Computed net spin moment per atom, degree of spin polarisation near the Fermi level and mean nearest-neighbour distance: crystals of the NiAs type

Each row of the table below is one of 6 crystals of the NiAs type. The columns give the net spin moment per atom, degree of spin polarisation near the Fermi level and mean nearest-neighbour distance, which we calculated with LDA in GPAW 26.7.0.

| crystal | net moment per atom (μB) | degree of spin polarisation (%) | mean nearest-neighbour distance (Å) |
|---|---|---|---|
| MnBi | 1.53 | 22.55 | 2.753 |
| FeSb | 0.47 | 27.74 | 2.510 |
| CoCu | 0.72 | 61.71 | 2.432 |
| CoPt | 1.07 | 61.75 | 2.593 |
| CoPd | 1.08 | 72.40 | 2.575 |
| CoAg | 0.80 | 74.67 | 2.640 |

When we sorted the crystals by mean nearest-neighbour distance, the net spin moment per atom mostly rose along with it: where the mean nearest-neighbour distance was larger, the net spin moment per atom was usually larger too. The trend did not hold for every pair. CoAg had the larger mean nearest-neighbour distance (2.640 Å against 2.575 Å), yet its net spin moment per atom (0.80 μB) was smaller than that of CoPd (1.08 μB). Looking down the mean nearest-neighbour distance column, we found the largest value for MnBi (2.753 Å) and the smallest for CoCu (2.432 Å).